### Computed density and lattice parameter a for crystals of space group P2/m that contain aluminium

Calculated with PBE in the unnamed code, the density and lattice parameter a of 8 crystals of space group P2/m that contain aluminium are collected in the table below. Unlike the other columns, the mean atomic mass comes from the formula rather than from the calculations.

```
crystal,density (g/cm³),a (Å),mean atomic mass (u)
TiTaAl2,6.89,5.04,70.7
AlAuSb4O12,6.69,4.57,50.2
ScAlIn2N4,6.43,5.52,44.7
Al2CuAg,6.08,4.63,56.3
AlAgSb4O12,6.06,4.60,45.2
AlCuSb4O12,6.02,4.46,42.8
Zr2Ti2Al3Ga,5.01,5.83,53.6
TiTaAl8,4.39,5.09,44.5
```

Between the lattice parameter a and the mean atomic mass, no clear relation can be seen in these results. For AlCuSb4O12 4.46 Å, AlAgSb4O12 4.60 Å, AlAuSb4O12 4.57 Å, which differ only in one element taken further down its group, the lattice parameter a shows no steady trend. Consider TiTaAl2 and TiTaAl8: the lattice parameters a are nearly equal, 5.04 Å and 5.09 Å, but the mean atomic masses are 70.7 u and 44.5 u.